**Calculated distance to the site's neighbours and change in volume per atom for point defects in crystals that contain lanthanum**

What this table holds is the distance to the site's neighbours and change in volume per atom of 7 point defects in crystals that contain lanthanum. None of it is measured: every value comes from MACE-MPA-0 calculations run in MACE.

| crystal | crystal structure | defect | mean distance to neighbours (Å) | change in volume (%) |
|---|---|---|---|---|
| LaCu2Ge2 | I4/mmm | 25% Si | 2.418 | -1.8 |
| LaRu4P12 | Im-3 | Mn-doped, cell of 34 atoms | 2.309 | -0.8 |
| LaCl3 | P6_3/m | S-doped, cell of 24 atoms | 3.292 | -0.1 |
| KLaTi2O6 | Pmm2 | Ba-doped, cell of 40 atoms | 2.852 | 0.5 |
| LaIn5Rh | P4/mmm | Pb-doped, cell of 28 atoms | 3.389 | 0.7 |
| La7Ni3 | P6_3mc | 8.33% Pd | 3.021 | 0.8 |
| La2In8Co | P4/mmm | 12.5% Pb | 3.404 | 1.6 |

Of all the crystals here, the change in volume per atom is largest for La2In8Co with 12.5% Pb (1.6 %) and smallest for LaCu2Ge2 with 25% Si (-1.8 %). The change in volume per atom and the distance to the site's neighbours go the same way on the whole, in that the larger the one, the larger the other, as a rule rather than without fail. Compare Mn-doped LaRu4P12 with LaCu2Ge2 with 25% Si. The change in volume per atom is larger for Mn-doped LaRu4P12 (-0.8 % against -1.8 %), but the distance to the site's neighbours of Mn-doped LaRu4P12 is smaller (2.309 Å against 2.418 Å).